Crystals that contain oxygen: mean nearest-neighbour distance, band gap and density of states near the Fermi level

The data set covers 9 crystals that contain oxygen. For each crystal it gives mean nearest-neighbour distance, band gap and density of states near the Fermi level, calculated with PBE using VASP 6.6.1.

| crystal | mean nearest-neighbour distance (Å) | band gap (eV) | DOS within 0.2 eV of the Fermi level (states/eV per atom) |
|---|---|---|---|
| SnPbSeO2 (P4/mmm) | 2.39 | 0.00 | 0.119 |
| Ba2NaRuO6 (Fm-3m) | 2.14 | 0.00 | 0.505 |
| YbLaTi2O6 (P4/mmm) | 2.10 | 0.00 | 0.261 |
| KTi2FeO6 (P4/mmm) | 2.08 | 0.00 | 0.191 |
| BaAl2PbO6 (P4/mmm) | 2.07 | 0.00 | 0.634 |
| LiOsSi2O6 (Fm-3m) | 2.05 | 0.00 | 0.299 |
| SrCu2O3 (Cmmm) | 2.04 | 0.00 | 0.322 |
| Li4FeCuO4 (P2/m) | 1.94 | 0.00 | 0.213 |
| BeNiO2 (P3m1) | 1.72 | 0.00 | 0.209 |

The mean nearest-neighbour distance ranges from 1.72 Å for BeNiO2 to 2.39 Å for SnPbSeO2. Sorting by mean nearest-neighbour distance gives no clear order in density of states near the Fermi level. Compare BaAl2PbO6 with LiOsSi2O6. Their mean nearest-neighbour distances nearly match, at 2.07 Å and 2.05 Å. Their densities of states near the Fermi level do not, at 0.634 states/eV per atom and 0.299 states/eV per atom. The band gaps here come from PBE. They are usually smaller than measured gaps.